This file holds lattice parameter c and volume per atom for 6 crystals of space group Pmmm that contain oxygen. The values come from LAK calculations run in VASP. The mean atomic mass is not a calculated result. It follows from the formula.

| crystal | mean atomic mass (u) | c (Å) | volume per atom (Å³) |
|---|---|---|---|
| BaSrZrHfO6 | 59.07 | 5.9266 | 14.691 |
| ZrHf2TiO8 | 52.01 | 6.8198 | 12.280 |
| HfTiO4 | 48.39 | 6.7202 | 11.686 |
| Zr3GeO8 | 39.52 | 6.8521 | 12.342 |
| HfTi2SiO8 | 35.86 | 6.5442 | 10.559 |
| Mg3ZnO4 | 25.29 | 5.9897 | 9.484 |

Among these crystals, the lattice parameter c of Zr3GeO8 is largest, at 6.8521 Å. The lattice parameter c of BaSrZrHfO6 is smallest, at 5.9266 Å. In this table, the volume per atom says little about the lattice parameter c. Of the crystals listed, 3 contain titanium. On average their lattice parameter c is 6.6947 Å. The other crystals average 6.2561 Å.